Table: density and mean nearest-neighbour distance of crystals of two elements

Below are 13 crystals of two elements. Their density and mean nearest-neighbour distance come from calculations with r2SCAN+D3(BJ), run in VASP 6.6.1. The mean atomic mass is not a calculated result. It follows directly from the formula of each crystal.

```
crystal               density (g/cm³)  mean atomic mass (u)  mean nearest-neighbour distance (Å)
BaAu2 (P6/mmm)                 10.559                177.09                                 3.02
La3Tl (Cu3Au type)              8.119                155.28                                 3.55
TeO2 (P4_12_12)                 6.082                 53.20                                 1.89
Mg2Pb (antifluorite)            5.471                 85.27                                 2.93
GaTe (P-6m2)                    5.394                 98.66                                 2.54
GeSe2 (C2/c)                    4.386                 76.86                                 2.37
AlIn (zinc blende)              3.877                 70.90                                 2.70
MgTe (wurtzite)                 3.808                 75.95                                 2.78
Se2C (Pnma)                     3.225                 56.65                                 1.70
Si5C3 (P-43m)                   2.957                 22.06                                 1.98
HBr (I4mm)                      2.851                 40.46                                 1.43
AsCl3 (P2_12_12_1)              2.725                 45.32                                 2.19
Li2O3 (Pn-3m)                   2.411                 12.38                                 1.91
```

On the whole, a higher mean atomic mass goes with a higher density in this table. A few crystals may not follow this. The tendency does not hold everywhere. Take GeSe2 and TeO2. The mean atomic mass of GeSe2 is 76.86 u and that of TeO2 is 53.20 u, so GeSe2 has the higher mean atomic mass. Even so, the density of GeSe2 is lower than that of TeO2, 4.386 g/cm³ compared with 6.082 g/cm³. Although GeSe2 has the heavier atoms, it is the less dense crystal. This follows from the volume per atom, which is 29.1 Å³ for GeSe2 but only 14.5 Å³ for TeO2. Dividing mass by volume, the extra room gives GeSe2 the lower density.